Calculated mean nearest-neighbour distance and density for crystals of space group P1

Each row is one of 9 crystals of space group P1. The columns give mean nearest-neighbour distance and density. Every value was calculated with PBEsol, using GPAW.

```
crystal       mean nearest-neighbour distance (Å)  density (g/cm³)
Be2SiGeAsP3                                 2.202              3.4
KCrSbAsS7                                   2.359              3.1
Zn4Te2SeS                                   2.442              5.4
Ga4Te3Se2S                                  2.449              5.2
CdAg2GeSe4                                  2.469              5.8
GeSnTe3S                                    2.472              5.3
Cu2HgSiTe3Se                                2.478              6.5
Rb2Au2IBr5                                  2.707              5.4
GaIn3Te3S                                   2.849              6.6
```

For mean nearest-neighbour distance, GaIn3Te3S leads with 2.849 Å. Be2SiGeAsP3 comes last with 2.202 Å. The mean nearest-neighbour distance and the density tend to rise together. Crystals with a larger mean nearest-neighbour distance mostly have a higher density. GeSnTe3S goes against this trend. Its mean nearest-neighbour distance is larger than that of Zn4Te2SeS, 2.472 Å against 2.442 Å. Yet its density is lower, 5.3 g/cm³ against 5.4 g/cm³.